## Crystals of space group P6_3mc that contain oxygen and their calculated band gap on the k-point mesh, maximum atomic spin moment and volume per atom

The band gap on the k-point mesh, maximum atomic spin moment and volume per atom of 9 crystals of space group P6_3mc that contain oxygen were calculated with PBE+U, using VASP, and are collected in the table. Gaps under 0.1 eV are given as zero. The mean atomic mass requires no calculation, since it is fixed by the chemical formula.

```
crystal,mean atomic mass (u),gap on the k-point mesh (eV),max. spin moment of an atom (μB),volume per atom (Å³)
Eu4I6O,125.9,2.72,6.7,35.8
NiAg6O4,70.0,0.00,1.9,14.9
Rb6FeO4,57.5,0.65,4.1,26.0
Rb3K3MnO4,44.8,0.92,4.5,21.5
RbMnSe2O6,39.4,0.00,4.2,17.4
NiHg3O4,90.6,0.18,1.9,16.5
Na3Tl3CoO4,73.2,0.98,2.6,17.6
MnTl6O4,122.3,0.88,4.5,28.5
NbMn3Cu2O8,36.6,0.00,4.2,11.5
```

The data show a tendency for the band gap on the k-point mesh to be larger in crystals whose volume per atom is larger. Rb6FeO4 and Na3Tl3CoO4 depart from this tendency. Rb6FeO4 has the larger volume per atom (26.0 Å³ against 17.6 Å³), yet its band gap on the k-point mesh (0.65 eV) is smaller than that of Na3Tl3CoO4 (0.98 eV).

It should be kept in mind that such calculations do not show whether every crystal listed can be made. Some have so far been described only on paper.